### Volume per atom, elastic constant C33, elastic constant C13 and elastic constant C12: calculated values for crystals of space group P6/mmm that contain niobium

The 8 crystals of space group P6/mmm that contain niobium in this table are compared by volume per atom, elastic constant C33, elastic constant C13 and elastic constant C12. The calculations used PET-MAD-S 1.6 and were run in UPET 0.3.1.

| crystal | volume per atom (Å³) | C33 (GPa) | C13 (GPa) | C12 (GPa) |
|---|---|---|---|---|
| NbB2 | 9.32 | 282 | 127.6 | 72.9 |
| Zr3NbB8 | 10.02 | 349 | 119.0 | 14.5 |
| Nb4Cu3 | 15.30 | 316 | 107.7 | 131.0 |
| NbGa2 | 15.84 | 251 | 87.2 | 150.6 |
| NbAl2 | 16.06 | 304 | 79.3 | 111.3 |
| Nb4Al3 | 16.72 | 337 | 67.5 | 92.4 |
| Sc2Nb2Al3 | 18.21 | 207 | 60.2 | 45.7 |
| Nb | 18.47 | 347 | 72.4 | 142.9 |

Crystals with a larger volume per atom tend to have a lower elastic constant C13. Nb and Nb4Al3 run against this tendency. Although the volume per atom of Nb is larger, 18.47 Å³ as against 16.72 Å³, its elastic constant C13 (72.4 GPa) is higher than that of Nb4Al3 (67.5 GPa). Averaged over the 3 crystals that contain aluminium, the volume per atom is 17.00 Å³, compared with 13.79 Å³ for the rest.